**Maximum shift of a host atom and defect formation energy of point defects in crystals that contain chromium**

The maximum shift of a host atom and defect formation energy given below for 12 point defects in crystals that contain chromium were obtained from SevenNet-0 calculations performed with SevenNet 0.13.0.

```
crystal    crystal structure                                             defect  max. shift of a host atom (Å)  defect formation energy (eV)
CrMo3N4                P-6m2  Cr-on-Mo antisite (site 1 of 2), cell of 32 atoms                          0.068                          0.03
NaCrSe2                 R-3m                       Se vacancy, cell of 27 atoms                          0.260                          2.12
CrMoC2              P6_3/mmc                Mo-on-Cr antisite, cell of 32 atoms                          0.122                         -0.33
Cr2CdS4               spinel                       Cr vacancy, cell of 27 atoms                          0.223                          3.58
KCrS2                   R-3m                   S interstitial, cell of 29 atoms                          0.682                          1.27
ZrHfCrN3                P3m1                   N interstitial, cell of 37 atoms                          0.747                          1.28
CrSi2                 P6_222                       Cr vacancy, cell of 26 atoms                          0.078                          0.77
ThCr2Si2              I4/mmm                  Cr interstitial, cell of 26 atoms                          1.062                          1.85
CrCuS2                   R3m                Cr-on-Cu antisite, cell of 28 atoms                          0.145                          0.21
NbCr2MoN2               P4mm  Nb-on-Cr antisite (site 2 of 2), cell of 24 atoms                          0.139                          0.89
NaCrSeS                  R3m                        S vacancy, cell of 27 atoms                          0.265                          2.30
TiCrCo4                F-43m                Ti-on-Co antisite, cell of 24 atoms                          0.134                         -0.30
```

In most cases, a crystal whose defect formation energy is higher also has a maximum shift of a host atom that is larger. A comparison of the Cr vacancy in Cr2CdS4 and the N interstitial in ZrHfCrN3 runs against this tendency. The Cr vacancy in Cr2CdS4 has the higher defect formation energy of the two (3.58 eV against 1.28 eV), while its maximum shift of a host atom (0.223 Å) is smaller than that of the N interstitial in ZrHfCrN3 (0.747 Å).

A comparison of the Cr-on-Mo antisite in CrMo3N4 with the Mo-on-Cr antisite in CrMoC2 gives a further counter-example. Despite its higher defect formation energy (0.03 eV, against -0.33 eV for the Mo-on-Cr antisite in CrMoC2), the Cr-on-Mo antisite in CrMo3N4 shows a maximum shift of a host atom of 0.068 Å, which is smaller than the value of 0.122 Å obtained for the Mo-on-Cr antisite in CrMoC2. The 3 crystals that contain molybdenum have a mean defect formation energy of 0.20 eV, compared with 1.45 eV for the remainder. The values of defect formation energy span the interval between -0.33 eV, for the Mo-on-Cr antisite in CrMoC2, and 3.58 eV, for the Cr vacancy in Cr2CdS4.